Comparing minimum direct gaps among crystals that contain magnesium

The following table gives calculated values for the minimum direct gaps of 8 crystals that contain magnesium. The calculations were carried out in the unnamed code with r2SCAN+D4. It should be mentioned that the crystal structures were taken from an earlier relaxation with PBE. Unlike the other columns, the mean atomic mass does not come from the calculations but from the formula of each crystal.

```
crystal	minimum direct gap (eV)	mean atomic mass (u)
SrMgF4 (Cmc2_1)	7.530	31
SrMgCl4 (Cmc2_1)	5.671	42
Mg2ZnCdSe4 (Cm)	2.074	68
MgHgTeSe (R3m)	0.602	108
Mg2ZnCdS4 (Cm)	2.775	44
SrMgH4 (Cmc2_1)	3.760	19
Mg2ZnCdTe4 (Cm)	1.851	92
Mg3ZnO4 (R-3m)	3.873	25
```

Broadly speaking, the mean atomic mass decreases as the minimum direct gap increases in this set, so that a larger minimum direct gap generally means a lower mean atomic mass. The trend does not hold for SrMgF4 and SrMgH4. Although the minimum direct gap of SrMgF4 is larger (7.530 eV compared with 3.760 eV), its mean atomic mass of 31 u is higher than the 19 u of SrMgH4.